### Calculated longitudinal speed of sound and elastic constant C11 of crystals that contain tantalum

This table holds 9 crystals that contain tantalum. Each row gives the longitudinal speed of sound and elastic constant C11, calculated with PET-OMat-S in UPET 0.3.1.

```
crystal	longitudinal speed of sound (km/s)	C11 (GPa)
TaSeN (P4/nmm)	4.9	276.0
TiTa3N2 (P3m1)	5.3	373.7
Ta2NbSiC2 (I4mm)	5.6	346.2
Ti3TaC2 (P6_3/mmc)	5.8	300.7
TaNbCo9W (R3m)	5.8	401.6
Ta2WMoP4 (P3m1)	6.1	312.9
ZrTa4N5 (P-6m2)	6.6	576.8
TaMoC2 (P4/mmm)	6.8	538.2
ScTaO4 (I4_1md)	6.9	404.6
```

The longitudinal speed of sound and the elastic constant C11 tend to rise together. A higher longitudinal speed of sound usually goes with a higher elastic constant C11. An exception is Ti3TaC2 against TiTa3N2: Ti3TaC2 has the higher longitudinal speed of sound of the two (5.8 km/s against 5.3 km/s), yet its elastic constant C11 of 300.7 GPa is lower than that of TiTa3N2 (373.7 GPa). We see the same break with ScTaO4 and ZrTa4N5. For ScTaO4, the longitudinal speed of sound is 6.9 km/s and the elastic constant C11 is 404.6 GPa. For ZrTa4N5, the longitudinal speed of sound is 6.6 km/s and the elastic constant C11 is 576.8 GPa. So ScTaO4 has the higher longitudinal speed of sound, yet its elastic constant C11 is lower. ZrTa4N5 has the highest elastic constant C11 in the table, at 576.8 GPa. TaSeN has the lowest, at 276.0 GPa.